The table below lists the band gaps of 18 crystals of three elements, as calculated with HSE06 in VASP 6.6.1. All structures had first been relaxed with PBEsol, and the calculations were then done on them. Unlike the other columns, the mean atomic mass was not calculated but taken from the formula.

| crystal | structure | band gap (eV) | mean atomic mass (u) |
|---|---|---|---|
| Ta2Te2O9 | Fdd2 | 4.1 | 58.5 |
| BeSe4S | I-4 | 0.0 | 59.5 |
| WMoSe6 | Amm2 | 0.0 | 94.2 |
| AgInTe2 | C2/m | 0.0 | 119.5 |
| LaScO3 | P6_3/mmc | 4.9 | 46.4 |
| HgGeH6 | Fm-3m | 0.0 | 34.9 |
| Al2GaSb3 | Cm | 1.4 | 81.5 |
| Na3AuO | Pm-3m | 1.8 | 56.4 |
| Mg2SnO4 | P-3m1 | 3.6 | 33.0 |
| HfRuN2 | P4/mmm | 0.0 | 76.9 |
| W3MoO12 | P4/mmm | 1.1 | 52.5 |
| SnSiO4 | P2_1/c | 4.0 | 35.1 |
| Ga2InP3 | I-4m2 | 2.2 | 57.9 |
| ZnGeO3 | C2/m | 3.2 | 37.2 |
| In3As2P | I-4m2 | 0.7 | 87.5 |
| ScTaO4 | I-4m2 | 4.2 | 48.3 |
| AlBN2 | Pmc2_1 | 5.4 | 16.5 |
| Mg2SiO4 | P-3m1 | 6.6 | 20.1 |

As a rule, though not always, the crystals whose band gap is larger are those whose mean atomic mass is lower. The tendency has exceptions. One is Ta2Te2O9, which has a larger band gap than HgGeH6 (4.1 eV against 0.0 eV) but a mean atomic mass of 58.5 u, higher than the 34.9 u of HgGeH6. Dividing the table into the 9 crystals that contain oxygen and those that do not gives mean band gap values of 3.7 eV and 1.1 eV respectively.